Below are 11 crystals of three elements. Their mean nearest-neighbour distance and density come from rev-vdW-DF2 calculations carried out in Quantum ESPRESSO. The formula alone fixes the mean atomic mass, so this column is not a calculated result.

| crystal | mean atomic mass (u) | mean nearest-neighbour distance (Å) | density (g/cm³) |
|---|---|---|---|
| B6SbN5 (R32) | 21.39 | 1.548 | 3.27 |
| FeBN2 (P-3m1) | 23.67 | 1.614 | 4.01 |
| BPS4 (I222) | 28.34 | 1.966 | 2.18 |
| SiPbC2 (Pmm2) | 64.83 | 1.902 | 6.87 |
| Al5Cu2Ag5 (P3m1) | 66.78 | 2.729 | 7.02 |
| RhSBr (Pmmn) | 71.62 | 2.409 | 5.40 |
| W2SeS3 (P3m1) | 90.47 | 2.452 | 8.20 |
| Pd2TeSe3 (Pc) | 96.23 | 2.561 | 7.47 |
| CoAgTe4 (P2/m) | 112.87 | 2.610 | 7.49 |
| PbICl (Pnma) | 123.18 | 3.111 | 6.75 |
| Sn2Sb2Te5 (R3m) | 124.33 | 3.026 | 6.21 |

Comparing any two crystals, the one with the higher mean atomic mass usually has the larger mean nearest-neighbour distance too. For W2SeS3 and Al5Cu2Ag5, the mean atomic mass is 90.47 u and 66.78 u, and the mean nearest-neighbour distance is 2.452 Å and 2.729 Å. Here the crystal with the higher mean atomic mass has the smaller mean nearest-neighbour distance, against the tendency. Of all entries, PbICl has the largest mean nearest-neighbour distance (3.111 Å) and B6SbN5 has the smallest (1.548 Å).